**Values of band gaps in crystals that contain oxygen**

What follows is a table of band gaps for 12 crystals that contain oxygen, computed with PBEsol+D3(BJ) in the unnamed plane-wave code. The mean atomic mass column did not need any calculation, since it comes straight from the chemical formula.

\begin{tabular}{lrr}
\hline
crystal & mean atomic mass (u) & band gap (eV) \\
\hline
MgCO3 (R-3c) & 17 & 5.0 \\
MgO2H2 (P-3m1) & 12 & 4.6 \\
ZnAl2O4 (spinel) & 26 & 4.1 \\
Bi4Ge3O12 (I-43d) & 66 & 3.6 \\
ZrO2 (fluorite) & 41 & 3.4 \\
CaTiO3 (Pnma) & 27 & 2.5 \\
Na2O (antifluorite) & 21 & 2.2 \\
CeO2 (fluorite) & 57 & 2.0 \\
SnO2 (R-3m) & 50 & 1.5 \\
GeNi2O4 (spinel) & 36 & 0.6 \\
SnO (C2) & 67 & 0.0 \\
SnO (P4/nmm) & 67 & 0.0 \\
\hline
\end{tabular}

Averaged over the 3 crystals that contain tin, the band gap is 0.5 eV. For the remaining crystals the mean is 3.1 eV. On the whole, the mean atomic mass goes down as the band gap goes up: where the band gap is larger, the mean atomic mass is mostly lower. Compare Bi4Ge3O12 with GeNi2O4: the band gap is 3.6 eV for Bi4Ge3O12 and 0.6 eV for GeNi2O4, so Bi4Ge3O12 has the larger band gap. Even so, its mean atomic mass of 66 u is higher than the 36 u of GeNi2O4. Likewise, ZrO2 has a larger band gap than Na2O (3.4 eV and 2.2 eV), but the mean atomic mass of ZrO2 is higher than that of Na2O, with 41 u against 21 u. Expect PBEsol+D3(BJ) band gaps to be smaller than what is measured, as is usually the case.